Using VASP 6.6.1 with PBEsol, we calculated the density of states near the Fermi level, defect formation energy, outward shift of the neighbours and maximum shift of a host atom for 7 iridium vacancies in crystals that contain ruthenium. The table shows what came out.

```
crystal   crystal structure                                                                 defect  DOS within 0.4 eV of the Fermi level (states/eV per atom)  defect formation energy (eV)  mean outward shift of neighbours (Å)  max. shift of a host atom (Å)
Ir2RuSi6              P-3m1                                           Ir vacancy, cell of 35 atoms                                                        0.4                           2.5                                -0.193                           0.86
IrRu5                   R32                                           Ir vacancy, cell of 23 atoms                                                        0.9                           3.3                                -0.029                           0.05
Ir6Ru                  C2/m                   Ir vacancy (next to 9 Ir and 3 Ru), cell of 27 atoms                                                        1.0                           2.3                                -0.026                           0.04
IrRu                 P4/mmm                                           Ir vacancy, cell of 31 atoms                                                        1.0                           3.2                                -0.025                           0.03
NbIrRu2              P4/mmm                                           Ir vacancy, cell of 31 atoms                                                        0.9                           3.6                                -0.021                           0.04
IrRuO4                 Cmmm  Ir vacancy, −1.5% biaxial strain in the (100) plane, cell of 23 atoms                                                        0.5                           2.7                                 0.138                           0.18
Ir2RuWO8               Cmm2                             Ir vacancy (site 2 of 2), cell of 23 atoms                                                        0.5                           0.6                                 0.158                           0.28
```

The Ir vacancy in Ir2RuSi6 has the largest maximum shift of a host atom here, 0.86 Å, while the Ir vacancy in IrRu has the smallest maximum shift of a host atom, 0.03 Å. On the whole, the density of states near the Fermi level goes down as the maximum shift of a host atom goes up: where the maximum shift of a host atom is larger, the density of states near the Fermi level tends to be lower.